Computed density and mean nearest-neighbour distance for a set of crystals of space group R-3m that contain aluminium

For 9 crystals of space group R-3m that contain aluminium we collect here the density and mean nearest-neighbour distance, obtained from calculations with r2SCAN+SOC in the unnamed plane-wave code. The mean atomic mass column needs no calculation, since it is fixed by the formula of each crystal.

```
crystal   density (g/cm³)  mean atomic mass (u)  mean nearest-neighbour distance (Å)
Nb2AlC               6.30                    56                                 2.36
Hf2AlC               9.97                    99                                 2.44
V2AlC                4.84                    35                                 2.20
Ta2Al3Pt            11.45                   106                                 2.65
Ta2Al3Cu             9.44                    84                                 2.61
Ta2Al3Ni             9.51                    84                                 2.59
HfZn3Al3             6.05                    65                                 2.78
Ta2Al3Co             9.57                    84                                 2.59
Ti2AlC               4.02                    34                                 2.30
```

The density is highest for Ta2Al3Pt (11.45 g/cm³) and lowest for Ti2AlC (4.02 g/cm³). There is a general tendency for the density to be higher where the mean atomic mass is higher. The tendency breaks down for HfZn3Al3 and Nb2AlC: HfZn3Al3 has the higher mean atomic mass of the two (65 u against 56 u), yet its density (6.05 g/cm³) is lower than that of Nb2AlC (6.30 g/cm³). The volume per atom explains the result. It is 17.852 Å³ for HfZn3Al3 and 14.816 Å³ for Nb2AlC, and this difference more than makes up for the heavier atoms of HfZn3Al3, so HfZn3Al3 has the lower density. If we separate out the 4 crystals that contain tantalum, their mean density comes to 9.99 g/cm³, while the rest average 6.24 g/cm³.